Films that contain silver, minimum direct gap, surface energy and mean nearest-neighbour distance

This entry collects minimum direct gap, surface energy and mean nearest-neighbour distance of 9 films that contain silver. We calculated everything with PBEsol, using GPAW 26.7.0.

```
crystal          crystal structure    film  minimum direct gap (eV)  surface energy (J/m²)  mean nearest-neighbour distance (Å)
LiAgCl2(110)                P4/mmm   5.3 Å                    2.680                   0.14                               2.5374
LaAgSO(100)                 P4/nmm   8.1 Å                    1.208                   0.93                               2.3790
AgBi2S3Cl(010)              P2_1/m   6.0 Å                    1.017                   0.53                               2.5335
AgBiSCl2(100)                 Cmcm   6.0 Å                    1.795                   0.34                               2.4837
CuAgSnSe3(010)                  Cm   4.1 Å                    0.608                   0.32                               2.3981
KAgBr2(10-10)                P-3m1  14.7 Å                    2.076                   0.14                               2.9006
AgInTe2(11-20)                P3m1   4.6 Å                    1.661                   0.21                               2.6873
Cs2InAgF6(110)               Fm-3m  12.7 Å                    2.090                   0.30                               2.3035
NaAgBrCl(11-20)                R3m   8.1 Å                    2.349                   0.25                               2.6380
```

The minimum direct gap of LiAgCl2(110) is largest in the table at 2.680 eV, while that of CuAgSnSe3(010) is smallest at 0.608 eV. Minimum direct gap and surface energy tend to move in opposite directions here: where the minimum direct gap is larger, the surface energy is mostly lower. Not every pair follows it. For LaAgSO(100) the minimum direct gap is 1.208 eV and for CuAgSnSe3(010) it is 0.608 eV, but the surface energy of LaAgSO(100) (0.93 J/m²) is higher than that of CuAgSnSe3(010) (0.32 J/m²). On average, the minimum direct gap is 1.340 eV for the 3 crystals that contain sulfur and 1.911 eV for the others.